The table below lists the calculated elastic constant C12, Poisson's ratio, Debye temperature and minimum optical phonon frequency of 17 crystals of space group P3m1, obtained with PET-OMAD-S in UPET.

| crystal | C12 (GPa) | Poisson's ratio | elastic Debye temperature (K) | min. optical phonon at Γ (cm⁻¹) |
|---|---|---|---|---|
| InAgAu2 | 90.3 | 0.400 | 164.9 | 51.5 |
| LuCuS2 | 54.6 | 0.384 | 217.0 | 75.2 |
| CdHg5Te3S3 | 39.4 | 0.369 | 145.2 | 14.5 |
| Mg3ZnSe4 | 40.9 | 0.366 | 225.2 | 34.0 |
| TaNbSi2C4 | 111.4 | 0.341 | 485.2 | 63.3 |
| TaWGe | 101.6 | 0.339 | 265.4 | 58.4 |
| Zn5CdTe3S3 | 39.7 | 0.315 | 242.7 | 23.6 |
| Zn2TeS | 43.6 | 0.307 | 262.0 | 47.6 |
| CaAl2GaAs | 43.3 | 0.306 | 305.4 | 82.4 |
| Zn3Te2Se | 35.9 | 0.299 | 234.1 | 38.5 |
| Si3GeSn2 | 39.6 | 0.297 | 288.4 | 39.9 |
| Al2In6AsP7 | 47.0 | 0.293 | 307.7 | 27.4 |
| HfTiTaN3 | 163.8 | 0.292 | 513.0 | 107.0 |
| Ga2InP3 | 46.4 | 0.282 | 342.4 | 50.5 |
| Al2Ga4As3P3 | 51.6 | 0.267 | 365.0 | 39.4 |
| Ga3AlN4 | 132.1 | 0.265 | 649.2 | 102.8 |
| Sc3GaIn2N6 | 121.9 | 0.253 | 619.5 | 74.5 |

As a rule, though not without exceptions, a higher Debye temperature goes with a lower Poisson's ratio in this table. Against the tendency, TaNbSi2C4 combines a higher Debye temperature than Zn3Te2Se (485.2 K against 234.1 K) with a Poisson's ratio that is higher (0.341 against 0.299). Reading down the column, Ga3AlN4 has the highest Debye temperature, 649.2 K, and CdHg5Te3S3 the lowest, 145.2 K. The 3 crystals that contain nitrogen have a mean Debye temperature of 593.9 K. The others average 275.0 K.